The band gap, density and formation energy given below were computed for 17 crystals of space group I4mm that contain oxygen at the PBEsol level, with SIESTA 5.4.2 used for all runs.

| crystal | band gap (eV) | density (g/cm³) | formation energy (eV/atom) |
|---|---|---|---|
| LuYMgO4 | 3.16 | 7.151 | −3.199 |
| LaAlPbO4 | 2.38 | 8.043 | −2.738 |
| RbKNb2O6 | 1.39 | 5.166 | −2.685 |
| SrLaInO4 | 2.95 | 6.289 | −2.619 |
| BaLaInO4 | 2.94 | 6.778 | −2.615 |
| ZrWO5 | 1.24 | 4.314 | −2.611 |
| LuMgAlO4 | 1.41 | 6.374 | −2.513 |
| ZrMoO5 | 0.71 | 3.258 | −2.465 |
| La4Sn3PbO4 | 0.00 | 7.082 | −2.313 |
| La4SnPb3O4 | 0.00 | 8.003 | −2.278 |
| NbWO5 | 0.00 | 4.601 | −2.272 |
| VWO5 | 0.00 | 4.532 | −2.184 |
| VMoO5 | 0.00 | 3.288 | −2.077 |
| WMoO5 | 0.00 | 4.841 | −1.936 |
| SrCuPbO4 | 0.00 | 7.856 | −1.529 |
| CaCuPbO4 | 0.00 | 7.325 | −1.510 |
| BaCuPbO4 | 0.00 | 8.187 | −1.484 |

No consistent tendency linking density to formation energy can be made out from these data. The 3 crystals that contain molybdenum have a mean density of 3.796 g/cm³. For the remaining crystals it is 6.550 g/cm³.

As is usual for PBEsol, the calculated band gaps are expected to be smaller than measured gaps. These results say nothing about whether all the crystals can be produced. Some of them are purely hypothetical.